Collected here are 17 crystals that contain barium together with their elastic constant C33 and elastic constant C44, as calculated in GPAW 26.7.0 with LDA. The mean atomic mass in the table is not a result of the calculations but follows directly from the formula.

\begin{tabular}{lrrr}
\hline
crystal & C33 (GPa) & mean atomic mass (u) & C44 (GPa) \\
\hline
Ba2SnS3 (P-3m1) & 77.65 & 81.6 & 42 \\
Ba2PI (R-3m) & 45.73 & 108.1 & 22 \\
Ba2ZrPbO6 (P4/mmm) & 297.12 & 66.9 & 79 \\
BaLiAs (P-6m2) & 85.99 & 73.1 & 20 \\
BaCa2Bi2 (P-3m1) & 39.57 & 127.1 & 25 \\
BaPdAs (P-6m2) & 97.01 & 106.2 & 28 \\
BaNaAs (P-6m2) & 62.44 & 78.4 & 8 \\
BaClF (P4/nmm) & 75.14 & 63.9 & 22 \\
BaTaNO2 (P4/mmm) & 466.31 & 72.9 & 128 \\
BaMg2Sb2 (P-3m1) & 73.60 & 85.9 & 31 \\
BaCa2Sb2 (P-3m1) & 43.24 & 92.2 & 27 \\
BaAgAs (P6\_3/mmc) & 72.35 & 106.7 & 33 \\
BaPd2P2 (I4/mmm) & 169.77 & 82.4 & 68 \\
BaLiAs (P6\_3/mmc) & 63.34 & 73.1 & 34 \\
BaAgAs (P-6m2) & 85.92 & 106.7 & 27 \\
BaTiO3 (R3m) & 291.54 & 46.6 & 55 \\
BaMg2As2 (P-3m1) & 97.63 & 67.2 & 44 \\
\hline
\end{tabular}

The elastic constant C33 and the elastic constant C44 largely go together: a higher elastic constant C33 usually comes with a higher elastic constant C44. One exception is BaLiAs (P-6m2), which has a higher elastic constant C33 than BaLiAs (P6_3/mmc) (85.99 GPa against 63.34 GPa) but a lower elastic constant C44 (20 GPa against 34 GPa). Of the crystals in the table, BaTaNO2 has the highest elastic constant C44, at 128 GPa, while BaNaAs has the lowest, at 8 GPa. The 3 crystals that contain oxygen have a mean elastic constant C44 of 87 GPa, against 31 GPa for the others.